**Table of formation energy, volume per atom and net spin moment per atom for crystals that contain europium**

The table below lists the formation energy, volume per atom and net spin moment per atom of 6 crystals that contain europium, calculated with PBE+U in VASP 6.6.1.

```
crystal               formation energy (eV/atom)  volume per atom (Å³)  net moment per atom (μB)
Eu3Pd3Bi4 (I-43d)                         -0.633                 27.82                     0.000
Eu3B2Se6 (C2/c)                           -1.408                 26.62                     1.909
Eu2Ga5Ni12 (R-3m)                         -0.217                 13.94                     0.711
Eu3Zn4Si4 (Immm)                          -0.413                 21.07                     1.957
EuHgCl4 (I4_1/a)                          -1.932                 28.58                     1.167
Eu3Al3Ga2 (P6_3/mmc)                      -0.406                 24.76                     0.000
```

In terms of formation energy, Eu2Ga5Ni12 comes out on top with -0.217 eV/atom, and EuHgCl4 at the bottom with -1.932 eV/atom. A larger volume per atom mostly goes together with a lower formation energy in this table. Exceptions exist, such as Eu3Pd3Bi4 compared with Eu3B2Se6. The volume per atom of Eu3Pd3Bi4 (27.82 Å³) is larger than that of Eu3B2Se6 (26.62 Å³), but its formation energy (-0.633 eV/atom) is higher than -1.408 eV/atom.